Using GPAW 26.7.0 with PBEsol, we obtained the formation energy and band gap of 18 crystals that contain magnesium, listed below. We list the mean atomic mass for reference. It follows from the formula.

| crystal | structure | formation energy (eV/atom) | mean atomic mass (u) | band gap (eV) |
|---|---|---|---|---|
| CaMgH4 | P4/mmm | -0.3356 | 11 | 0.000 |
| LiMg7 | P-6m2 | -0.0153 | 22 | 0.000 |
| MgTi2O5 | Cmcm | -3.0557 | 25 | 2.817 |
| Mg2TiSnO6 | R3 | -2.5706 | 31 | 3.154 |
| MgCdHF3 | Cmcm | -2.0845 | 32 | 4.167 |
| MgTi2CdO6 | R3 | -2.6375 | 33 | 3.026 |
| MgTiCdSnO6 | R3 | -2.2256 | 40 | 2.575 |
| MgZn3Cl8 | Immm | -1.3043 | 42 | 2.949 |
| Mg10ZnPb | P-62m | -0.0121 | 43 | 0.000 |
| MgZn3S4 | Pm | -0.9666 | 44 | 2.284 |
| MgSnO2 | P4/mmm | -1.3078 | 44 | 0.000 |
| Mg3Se2S | I-4m2 | -1.2777 | 44 | 2.669 |
| MgScGe2 | Amm2 | -0.4946 | 54 | 0.000 |
| LaLuMgO4 | I4mm | -3.1139 | 57 | 2.849 |
| Mg5In3 | P3m1 | -0.0294 | 58 | 0.000 |
| MgSnAsP | R3m | -0.1784 | 62 | 0.000 |
| Mg3Zn3Cd4Hg2S12 | P31m | -0.7909 | 63 | 1.250 |
| MgPt | P2_13 | -0.6552 | 110 | 0.000 |

For MgZn3Cl8 and MgSnO2, the formation energy is almost the same (-1.3043 eV/atom and -1.3078 eV/atom), while the band gap differs markedly (2.949 eV and 0.000 eV). The formation energy and the band gap broadly move in opposite directions: where the formation energy is higher, the band gap is mostly smaller. An exception appears for MgCdHF3 and MgTi2O5, where MgCdHF3 has the higher formation energy (-2.0845 eV/atom against -3.0557 eV/atom) but a larger band gap (4.167 eV against 2.817 eV). Mg3Zn3Cd4Hg2S12 and MgSnO2 do not follow the tendency either, since Mg3Zn3Cd4Hg2S12 has the higher formation energy (-0.7909 eV/atom vs. -1.3078 eV/atom) while its band gap is larger than that of MgSnO2 (1.250 eV vs. 0.000 eV). For the 4 crystals that contain titanium, the band gap averages 2.893 eV. The other crystals average 1.155 eV.